The table lists the density and formation energy of 16 crystals of three elements, calculated with r2SCAN in VASP.

| crystal | density (g/cm³) | formation energy (eV/atom) |
|---|---|---|
| CoNiGe2 (Pmn2_1) | 8.361 | -0.204 |
| Sc3GaSi (Pm-3m) | 3.171 | -0.222 |
| Ni4Si5Ge3 (P-43m) | 5.910 | -0.228 |
| ZnCo6P4 (P-6m2) | 7.449 | -0.431 |
| Ti3W2Si3 (P6_3/mcm) | 8.177 | -0.595 |
| Al2AsP (P-4m2) | 3.068 | -0.683 |
| TaNbB2 (P4/mmm) | 10.100 | -0.698 |
| NbMo2N3 (P-3m1) | 8.810 | -0.737 |
| HfTa5C6 (P-3m1) | 14.107 | -0.815 |
| Nb2AsP (P-6m2) | 7.154 | -0.918 |
| ScGa3N4 (Pm) | 5.285 | -0.936 |
| Hf3TaC4 (Pm-3m) | 13.180 | -1.097 |
| CdSnO3 (Cm) | 7.380 | -1.536 |
| AlAuO2 (R-3m) | 9.551 | -2.134 |
| HfSi3O8 (P3m1) | 2.757 | -3.117 |
| ZrSiO4 (P2_12_12) | 5.044 | -3.123 |

HfTa5C6 has the highest density in the table, at 14.107 g/cm³, and HfSi3O8 the lowest, at 2.757 g/cm³. Between the density and the formation energy of these crystals there is no clear connection. Crystals that contain tantalum, 3 in number, average 12.462 g/cm³ in density, while the remainder average 6.317 g/cm³.